Computed values for crystals of three elements: minimum direct gaps

The table lists the minimum direct gaps of 11 crystals of three elements. The values were calculated with optB88-vdW in SIESTA 5.4.2. Before the calculations, all structures were relaxed with r2SCAN. The column for mean atomic mass is taken from the formula of each crystal. It is not a calculated result.

| crystal | minimum direct gap (eV) | mean atomic mass (u) |
|---|---|---|
| MgAl2O4 (spinel) | 5.542 | 20.3 |
| Al4CO4 (Cmc2_1) | 4.058 | 20.4 |
| Sc2Si2O7 (Fd-3m) | 3.847 | 23.5 |
| HfSO (P2_13) | 3.473 | 75.5 |
| MgZrO3 (P4mm) | 2.860 | 32.7 |
| K2PtCl4 (P4/mmm) | 1.856 | 59.3 |
| MgMoN2 (P6_3/mmc) | 1.630 | 37.1 |
| Ba3In2O6 (I4/mmm) | 1.427 | 67.1 |
| GaSnBr5 (Immm) | 0.892 | 84.0 |
| TiRuO3 (R3c) | 0.498 | 39.4 |
| Cd2TeS (Cm) | 0.171 | 96.1 |

MgAl2O4 has the largest minimum direct gap in the table (5.542 eV). The smallest belongs to Cd2TeS (0.171 eV). Most crystals with a larger minimum direct gap show a lower mean atomic mass. HfSO goes against this tendency when set beside MgMoN2. Its minimum direct gap is larger (3.473 eV against 1.630 eV). Its mean atomic mass is higher (75.5 u against 37.1 u). An additional exception involves Ba3In2O6 and TiRuO3. Ba3In2O6 has a larger minimum direct gap, with 1.427 eV against 0.498 eV for TiRuO3. Its mean atomic mass of 67.1 u is nevertheless higher than the 39.4 u of TiRuO3. The mean minimum direct gap is 3.101 eV for the 7 crystals that contain oxygen. It is 1.137 eV for the rest.